### Table: density of states near the Fermi level and surface energy of films with (001) faces that contain tin

This table covers 14 films with (001) faces that contain tin. It shows density of states near the Fermi level and surface energy. These were computed with PBE, using VASP 6.6.1.

```
crystal	crystal structure	film	DOS within 0.2 eV of the Fermi level (states/eV per atom)	surface energy (J/m²)
SnTeS(001)	F-43m	11.3 Å	0.2	0.15
In2AuSn2(001)	C2/m	19.1 Å	0.5	0.33
AuSn4(001)	Ccce	9.8 Å	0.5	0.42
BaSn(001)	Cmcm	9.5 Å	0.9	0.51
Ag3Sn(001)	Pmmn	10.5 Å	0.3	0.55
CuAuSn(001)	I4/mmm	6.5 Å	0.3	0.55
PtSn4(001)	Ccce	6.5 Å	0.5	0.56
Ni3Sn2Sb2(001)	C2/m	15.5 Å	0.5	0.64
Cd2Ni3Sn2(001)	C2/m	4.9 Å	0.7	0.77
Ni3CuSn2(001)	Immm	12.8 Å	0.7	0.80
Ni3Ag2Sn2(001)	C2/m	10.2 Å	0.7	0.99
Ni3Cu2Sn2(001)	C2/m	14.5 Å	0.7	1.04
Ni3Sn2(001)	Pnma	4.1 Å	1.0	1.08
Ti3Sn(001)	Cmcm	4.7 Å	2.0	1.51
```

Density of states near the Fermi level and surface energy tend to go together. Where the density of states near the Fermi level is higher, the surface energy is usually higher too. Compare BaSn(001) with Ni3Sn2Sb2(001). BaSn(001) has the higher density of states near the Fermi level: 0.9 states/eV per atom against 0.5 states/eV per atom. Its surface energy is lower, though: 0.51 J/m² against 0.64 J/m². Ti3Sn(001) has the highest surface energy, at 1.51 J/m². SnTeS(001) has the lowest, at 0.15 J/m².